The table lists the ionisation energy, minimum direct gap and electron affinity of 10 films with (100) faces, calculated with RPBE in SIESTA. The crystal structures were relaxed beforehand with PBEsol, a different method from the one used for these values.

```
crystal          crystal structure    film  ionisation energy (eV)  minimum direct gap (eV)  electron affinity (eV)
TiGeO4(100)                   Cmmm   6.4 Å                     7.6                    2.651                   4.924
Ga2O3(100)                    C2/m  11.9 Å                     6.9                    2.331                   4.532
ZrO2(100)                 P4_2/nmc   3.6 Å                     5.8                    3.646                   2.228
HfTiO4(100)                   C2/m  15.1 Å                     5.6                    2.498                   3.367
Al3As2P(100)                 I-4m2   7.9 Å                     5.2                    1.677                   4.039
AlIn2Cu3O6(100)               C2/m   5.1 Å                     5.2                    1.252                   4.061
GaInN2(100)                 Pmn2_1   5.0 Å                     5.0                    0.739                   4.243
AlGa2SbAs2(100)               Imm2   4.1 Å                     4.7                    1.240                   3.489
LaCuSeO(100)                P4/nmm   8.0 Å                     3.4                    1.643                   1.805
YSc2InN4(100)               I4/mmm   9.3 Å                     3.3                    0.991                   2.281
```

At the top of the range of minimum direct gap is ZrO2(100) with 3.646 eV. At the bottom is GaInN2(100) with 0.739 eV. In most cases, a crystal with a larger minimum direct gap also has a higher ionisation energy.

LaCuSeO(100) goes against this tendency. Its minimum direct gap is larger than that of GaInN2(100) (1.643 eV against 0.739 eV), yet its ionisation energy, 3.4 eV, is lower than the 5.0 eV of GaInN2(100). For the 3 crystals that contain indium, the minimum direct gap averages 0.994 eV. The other crystals average 2.241 eV.